**Transverse speed of sound and volume per atom for a set of crystals that contain molybdenum**

Each row of the table below is one of 8 crystals that contain molybdenum. The columns give the transverse speed of sound and volume per atom, which we calculated with PBE in GPAW 26.7.0. With PBE, volumes usually come out slightly larger than measured, and densities therefore slightly too low.

```
crystal                transverse speed of sound (km/s)  volume per atom (Å³)
ZrMoTe8 (P422)                                     1.78                 30.30
TaMoC2 (P4/mmm)                                    4.05                 10.83
NbMo2B6 (R-3m)                                     4.81                  8.97
IrMoSi (half-Heusler)                              2.52                 16.71
ZrW2Mo (P2/m)                                      2.41                 17.10
NbMo2 (I4/mmm)                                     3.21                 16.45
TaW2Mo (P4/mmm)                                    2.70                 16.47
Ta2CoMo (Heusler)                                  2.60                 15.72
```

Next we compared the volume per atom with the transverse speed of sound. Crystals with a larger volume per atom mostly had a lower transverse speed of sound, though not in every case. The trend did not hold for every pair. NbMo2 had the larger volume per atom (16.45 Å³ against 15.72 Å³), yet its transverse speed of sound (3.21 km/s) was higher than that of Ta2CoMo (2.60 km/s). Of all the crystals, NbMo2B6 had the highest transverse speed of sound (4.81 km/s), while ZrMoTe8 had the lowest (1.78 km/s).